The following data cover 14 films that contain zinc. For each, the table gives the electron affinity and minimum direct gap, calculated with r2SCAN in VASP 6.6.1. The crystal structures were relaxed beforehand with PBE, a different method from the one used for the values here.

```
crystal	crystal structure	film	electron affinity (eV)	minimum direct gap (eV)
ZnSnSb2(110)	I-42d	9.0 Å	4.49	0.8
CaZn2Sb2(10-11)	P-3m1	10.4 Å	3.52	1.0
MgZn2HgO4(11-20)	P3m1	8.4 Å	4.86	1.0
Mg4ZnS5(100)	C2/m	15.9 Å	3.50	1.7
Zn2Hg3Te4Se(010)	Cm	4.5 Å	3.66	1.8
ZnCd2SeS2(11-20)	P3m1	8.3 Å	4.10	2.1
Zn4CdSe5(11-20)	R3m	8.2 Å	3.90	2.1
ZnSe(110)	zinc blende	12.2 Å	3.87	2.1
MgZnO2(11-20)	R3m	9.8 Å	3.45	2.4
Ca2Zn2SeS3(11-20)	P3m1	10.4 Å	2.53	2.7
ZnS(110)	zinc blende	9.6 Å	3.49	2.8
Mg3Zn2O5(110)	I4/mmm	4.3 Å	2.70	3.0
MgZnSeS(11-20)	P3m1	8.1 Å	3.28	3.1
MgZn4S5(11-20)	–	8 Å, S at the surface	3.28	3.2
```

The minimum direct gap ranges from 0.8 eV for ZnSnSb2(110) to 3.2 eV for MgZn4S5(11-20). Broadly, the electron affinity moves against the minimum direct gap: a larger minimum direct gap mostly goes with a smaller electron affinity. ZnCd2SeS2(11-20) and CaZn2Sb2(10-11) show an exception. The minimum direct gap is larger for ZnCd2SeS2(11-20) (2.1 eV, against 1.0 eV for CaZn2Sb2(10-11)), yet the electron affinity of ZnCd2SeS2(11-20) is larger: 4.10 eV against 3.52 eV. A mean minimum direct gap of 2.6 eV is found for the 6 crystals that contain sulfur, against 1.8 eV for all other crystals in the table.